Gallium vacancies: maximum shift of a host atom, outward shift of the neighbours and defect formation energy

For 9 gallium vacancies, maximum shift of a host atom, outward shift of the neighbours and defect formation energy were calculated with PBE using VASP 6.6.1 and are tabulated below.

| crystal | crystal structure | defect | max. shift of a host atom (Å) | mean outward shift of neighbours (Å) | defect formation energy (eV) |
|---|---|---|---|---|---|
| Ga3PO7 | R3m | Ga vacancy, cell of 32 atoms | 0.229 | 0.06 | 9.5 |
| GaAgO2 | P6_3/mmc | Ga vacancy, cell of 31 atoms | 0.146 | 0.14 | 7.8 |
| GaAl3N4 | R-3m | Ga vacancy, cell of 31 atoms | 0.081 | 0.08 | 4.7 |
| GaAlN2 | R-3m | Ga vacancy, cell of 27 atoms | 0.117 | 0.12 | 4.2 |
| Ga6SbAs2P3 | P3m1 | Ga vacancy (next to 1 As and 3 P), cell of 35 atoms | 0.346 | -0.14 | 3.2 |
| GaIn3Sb2As2 | R3m | Ga vacancy, cell of 31 atoms | 0.405 | -0.26 | 2.2 |
| GaIn2Sb3 | P3m1 | Ga vacancy, cell of 23 atoms | 0.813 | -0.31 | 2.1 |
| Ga3Sb2As | P3m1 | Ga vacancy (next to 4 Sb), cell of 23 atoms | 0.354 | -0.33 | 2.0 |
| Al3GaSb2P2 | P-4m2 | Ga vacancy, cell of 31 atoms | 0.388 | -0.38 | 1.6 |

The outward shift of the neighbours is largest for the Ga vacancy in GaAgO2 (0.14 Å) and smallest for the Ga vacancy in Al3GaSb2P2 (-0.38 Å). Outward shift of the neighbours and defect formation energy tend to rise together. The Ga vacancy in GaAlN2 is an exception: its outward shift of the neighbours is larger than that of the Ga vacancy in Ga3PO7 (0.12 Å against 0.06 Å), yet its defect formation energy is lower (4.2 eV against 9.5 eV). The mean outward shift of the neighbours is -0.28 Å among the 5 crystals that contain antimony and 0.10 Å among the others. Each defect is neutral, and its energy assumes exchange of atoms with the pure elements.